Listed below are the density and lattice parameter a of 11 crystals of the WC type, as calculated with vdW-DF-C09 in SIESTA 5.4.2.

```
crystal  density (g/cm³)  a (Å)
MnCo                 9.4  3.907
NbP                  6.5  3.304
RhW                 16.2  2.767
TaP                 11.3  3.291
NbC                  7.6  3.037
RuW                 16.1  2.762
WC                  15.6  2.908
TaC                 14.1  3.030
MnRu                10.8  4.062
MoP                  7.3  3.220
TiTa                10.9  2.891
```

The largest lattice parameter a in the table is found for MnRu (4.062 Å), and the smallest lattice parameter a for RuW (2.762 Å). An inverse relation between density and lattice parameter a is seen: the crystals with a higher density mostly show a smaller lattice parameter a. One deviation is seen for MnRu compared with MoP: the density is higher for MnRu (10.8 g/cm³) than for MoP (7.3 g/cm³), whereas the lattice parameter a of MnRu (4.062 Å) is larger than that of MoP (3.220 Å). TaP and NbC likewise run counter to the trend, since for TaP a higher density (11.3 g/cm³ versus 7.6 g/cm³) is accompanied by a larger lattice parameter a (3.291 Å versus 3.037 Å). The lattice parameter a of MnRu is 4.062 Å, that of TiTa is 2.891 Å, although their densities are close, at 10.8 g/cm³ and 10.9 g/cm³. For the remaining crystals the mean lattice parameter a is 3.343 Å, whereas for the 3 crystals that contain tungsten it is 2.812 Å.